# Single layers: electron affinity, minimum direct gap and ionisation energy

Below are electron affinity, minimum direct gap and ionisation energy of 6 single layers. We calculated them with PySCF at the PBEsol level. We did not relax the structures again here. They had already been relaxed with r2SCAN.

| crystal | electron affinity (eV) | minimum direct gap (eV) | ionisation energy (eV) |
|---|---|---|---|
| Pt2SnTe6 | 4.375 | 0.70 | 4.73 |
| Sb2AsPSe8 | 4.653 | 0.58 | 5.16 |
| BiSbTe2Se | 4.609 | 1.02 | 5.28 |
| Sb2AsPS8 | 4.522 | 1.07 | 5.42 |
| Pt2SnSe6 | 4.373 | 1.36 | 5.43 |
| Sb2AsPO8 | 2.877 | 3.73 | 6.57 |

Sb2AsPO8 has the largest minimum direct gap here (3.73 eV). Sb2AsPSe8 has the smallest (0.58 eV). Crystals with a higher ionisation energy mostly have a larger minimum direct gap as well. An example against the trend: Sb2AsPSe8 has an ionisation energy of 5.16 eV, Pt2SnTe6 one of 4.73 eV. The minimum direct gap of Sb2AsPSe8 is 0.58 eV, which is smaller than 0.70 eV for Pt2SnTe6.